**Table of mean nearest-neighbour distance, density and density of states near the Fermi level: crystals of space group Pmm2**

Below are 10 crystals of space group Pmm2. Their mean nearest-neighbour distance, density and density of states near the Fermi level come from r2SCAN calculations run in the unnamed code. Mean atomic masses are given for comparison. They follow from the formula and are not an output of the calculations.

```
crystal    mean atomic mass (u)  mean nearest-neighbour distance (Å)  density (g/cm³)  DOS within 0.2 eV of the Fermi level (states/eV per atom)
Ni3Pd3Sn2                    92                               2.6343             10.5                                                      0.535
Nb2CN                        53                               2.2391              7.9                                                      0.525
ZrTiV2Si4                    44                               2.5150              4.9                                                      0.513
ZrWSiGe                      94                               2.5591              9.2                                                      0.475
PtIrW2                      189                               2.7383             20.8                                                      0.448
ZrVN2                        43                               2.1629              6.7                                                      0.421
CuAu3                       164                               2.7817             16.7                                                      0.301
InAg6Sn                     110                               2.9069              9.5                                                      0.294
AlCu6Ge                      60                               2.5637              8.2                                                      0.269
CdAg5Pb2                    133                               2.9374             10.6                                                      0.262
```

Of the crystals in the table, CdAg5Pb2 has the largest mean nearest-neighbour distance, 2.9374 Å, and ZrVN2 the smallest, 2.1629 Å. Sorting by mean nearest-neighbour distance roughly sorts by mean atomic mass as well, in the same direction. InAg6Sn and PtIrW2 go the other way. Although the mean nearest-neighbour distance of InAg6Sn is larger (2.9069 Å versus 2.7383 Å), its mean atomic mass of 110 u is lower than the 189 u found for PtIrW2.